**Maximum atomic spin moment, change in volume per atom and substitution energy of point defects in crystals that contain aluminium**

The table lists the maximum atomic spin moment, change in volume per atom and substitution energy of 8 point defects in crystals that contain aluminium, all calculated with PBE in VASP.

```
crystal    crystal structure                      defect  max. spin moment of an atom (μB)  change in volume (%)  substitution energy (eV)
ScAl2InO6                 R3  Cd-doped, cell of 40 atoms                             0.084                   4.9                      7.12
ScAlIn2N4              P-42m  Hg-doped, cell of 32 atoms                             0.097                   3.2                      5.97
LaYAl2O6                Imm2  Pb-doped, cell of 40 atoms                             0.279                   6.5                      8.86
AlB2N3                  Imm2   C-doped, cell of 30 atoms                             0.321                   0.7                      3.78
YAlO3                   Imma  Ti-doped, cell of 40 atoms                             0.891                  -0.7                      3.29
AlCu                    R-3m  Fe-doped, cell of 32 atoms                             1.997                  -1.8                      0.24
Ti4AlCdC2              P-6m2  Fe-doped, cell of 32 atoms                             2.632                  -0.8                      1.93
AlAgRhRu               F-43m  Fe-doped, cell of 32 atoms                             2.885                  -0.1                     -0.30
```

The substitution energy ranges from -0.30 eV for Fe-doped AlAgRhRu to 8.86 eV for Pb-doped LaYAl2O6. The table shows a tendency for the maximum atomic spin moment to decrease as the substitution energy increases.

Pb-doped LaYAl2O6 and Cd-doped ScAl2InO6 run against this trend: Pb-doped LaYAl2O6 has the higher substitution energy (8.86 eV against 7.12 eV), yet its maximum atomic spin moment is larger, 0.279 μB against 0.084 μB. Averaged over the 3 crystals that contain oxygen, the substitution energy comes to 6.42 eV, compared with 2.32 eV for the rest. The defect energies refer to neutral defects, with atoms exchanged with the pure elements.